Net spin moments per atom of crystals of three elements

For 10 crystals of three elements, the net spin moments per atom were computed at the WC level with FLEUR MaX-R8.1. The results are collected in the table. The geometries used here had been relaxed with PBEsol. The column of mean atomic masses is taken from the formulas and does not stem from the calculations.

```
crystal	mean atomic mass (u)	net moment per atom (μB)
EuPd2Sn2 (P4/nmm)	120.4	1.380
Fe3Ni8Pt (C2/m)	69.3	1.185
FeNiPd2 (P4/mmm)	81.8	1.133
Mn3Co2Ni7 (P2/m)	57.8	1.090
FeRu2Sn (Heusler)	94.2	1.024
Mn3Ge2Pb (P6/mmm)	86.2	0.949
LaFeO3 (cubic perovskite)	48.6	0.533
Y2Mo2O7 (Fd-3m)	43.8	0.364
Nb2MnCo3 (P6_3/mmc)	69.6	0.224
GaNiPt6 (P4/mmm)	162.4	0.000
```

The net spin moment per atom ranges from 0.000 μB for GaNiPt6 to 1.380 μB for EuPd2Sn2. No clear relation between the net spin moment per atom and the mean atomic mass is apparent in this table.